**Crystals of space group R3m that contain sulfur and their calculated elastic constant C11, shear modulus, c-axis phonon-limited hole mobility at 300 K and lattice parameter c**

For 6 crystals of space group R3m that contain sulfur, we calculated the elastic constant C11, shear modulus, c-axis phonon-limited hole mobility at 300 K and lattice parameter c with PBEsol, using Quantum ESPRESSO 7.5, and collect the results in the following table. The mobility also draws on other calculations: HSE06 bands from VASP, and GGA electron–phonon couplings from Quantum ESPRESSO.

\begin{tabular}{lrrrr}
\hline
crystal & C11 (GPa) & shear modulus (GPa) & c-axis phonon-limited hole mobility at 300 K (cm²/(V s)) & c (Å) \\
\hline
MgCdSeS & 82.0 & 16.24 & 15 & 20.36 \\
Zn2TeS & 102.6 & 27.46 & 39 & 19.85 \\
BeHgS2 & 94.8 & 28.73 & 19 & 19.17 \\
MgCdS2 & 89.5 & 17.61 & 6 & 19.82 \\
CdZnS2 & 102.2 & 23.53 & 20 & 19.55 \\
BeCdSeS & 98.3 & 27.33 & 39 & 19.25 \\
\hline
\end{tabular}

Looking down the table, one sees that the c-axis phonon-limited hole mobility at 300 K mostly follows the elastic constant C11: crystals with a higher elastic constant C11 usually have a higher c-axis phonon-limited hole mobility at 300 K. MgCdS2 is an exception to this trend: its elastic constant C11 is higher than that of MgCdSeS (89.5 GPa against 82.0 GPa), yet its c-axis phonon-limited hole mobility at 300 K is lower (6 cm²/(V s) against 15 cm²/(V s)).